The values in this table are calculated substitution energy and maximum gap near the Fermi level for 15 cadmium-doped crystals, obtained with r2SCAN as implemented in VASP.

```
crystal      crystal structure                             defect  substitution energy (eV)  max. gap near the Fermi level (eV)
PbTiO3                    P4mm         Cd-doped, cell of 40 atoms                      9.31                                 2.3
Sc2GaN3                 Cmc2_1         Cd-doped, cell of 36 atoms                      6.01                                 1.8
ScBiSb2Se6                   –  Cd-doped, sheet, cell of 40 atoms                      3.92                                 1.1
Al2Ga3InN6                P3m1         Cd-doped, cell of 48 atoms                      3.74                                 1.5
CaGa2O4                 spinel         Cd-doped, cell of 28 atoms                      3.51                                 3.1
ZnAlGaSe4                  I-4         Cd-doped, cell of 35 atoms                      1.48                                 2.4
Mg2AlAgTe4               I-42m         Cd-doped, cell of 40 atoms                      1.26                                 2.2
ZnO                zinc blende         Cd-doped, cell of 32 atoms                      1.16                                 1.0
Cu2ZnSnS4               Pmn2_1         Cd-doped, cell of 32 atoms                      0.44                                 0.6
CuInS2                   P-4m2         Cd-doped, cell of 32 atoms                      0.38                                 0.5
ZnSnAs2                  I-42d         Cd-doped, cell of 32 atoms                      0.37                                 0.3
MgZn3Te4                  Pmm2         Cd-doped, cell of 32 atoms                      0.06                                 1.9
SnBiSbSe4                    –  Cd-doped, sheet, cell of 28 atoms                      0.04                                 0.7
ZnHg2Te3                    C2         Cd-doped, cell of 24 atoms                     −0.49                                 0.8
CuAgHgSiSe4                I-4         Cd-doped, cell of 32 atoms                     −0.97                                 0.2
```

A higher substitution energy is, as a rule, accompanied by a larger maximum gap near the Fermi level. The tendency does not hold for Cd-doped Sc2GaN3 and Cd-doped ZnAlGaSe4. Although the substitution energy of Cd-doped Sc2GaN3, 6.01 eV, is higher than that of Cd-doped ZnAlGaSe4, 1.48 eV, its maximum gap near the Fermi level of 1.8 eV is smaller than the 2.4 eV of Cd-doped ZnAlGaSe4. Cd-doped ScBiSb2Se6 compared with Cd-doped Mg2AlAgTe4 gives a second exception. Its substitution energy is higher (3.92 eV against 1.26 eV), and its maximum gap near the Fermi level is nevertheless smaller (1.1 eV against 2.2 eV). Of the crystals, 3 contain copper. Their mean maximum gap near the Fermi level is 0.4 eV, compared with 1.6 eV for the remainder.

All defects are neutral. Their energies refer to atoms exchanged with the pure elements.